The table below lists the maximum shift of a host atom and outward shift of the neighbours of 6 yttrium vacancies, as they were calculated with PET-MAD-S 1.6 in UPET.

| crystal | crystal structure | defect | max. shift of a host atom (Å) | mean outward shift of neighbours (Å) |
|---|---|---|---|---|
| YNbSi4 | Amm2 | Y vacancy, cell of 29 atoms | 0.180 | −0.08 |
| YRu2Si2 | I4/mmm | Y vacancy, cell of 24 atoms | 0.016 | 0.00 |
| Y3Sc2InP6 | P3m1 | Y vacancy (site 3 of 3), cell of 47 atoms | 0.113 | 0.03 |
| Y3ScCu4 | Im-3m | Y vacancy, cell of 31 atoms | 0.259 | 0.15 |
| YAg | CsCl type | Y vacancy, cell of 31 atoms | 0.194 | 0.17 |
| Sr2Y2P2C | P-6m2 | Y vacancy (3-fold site), cell of 27 atoms | 0.235 | 0.23 |

The outward shift of the neighbours and the maximum shift of a host atom went largely together: a larger outward shift of the neighbours usually came with a larger maximum shift of a host atom. This did not hold for the Y vacancy in YRu2Si2 and the Y vacancy in YNbSi4. The outward shift of the neighbours of the Y vacancy in YRu2Si2 was larger (0.00 Å against −0.08 Å), while its maximum shift of a host atom was smaller (0.016 Å against 0.180 Å).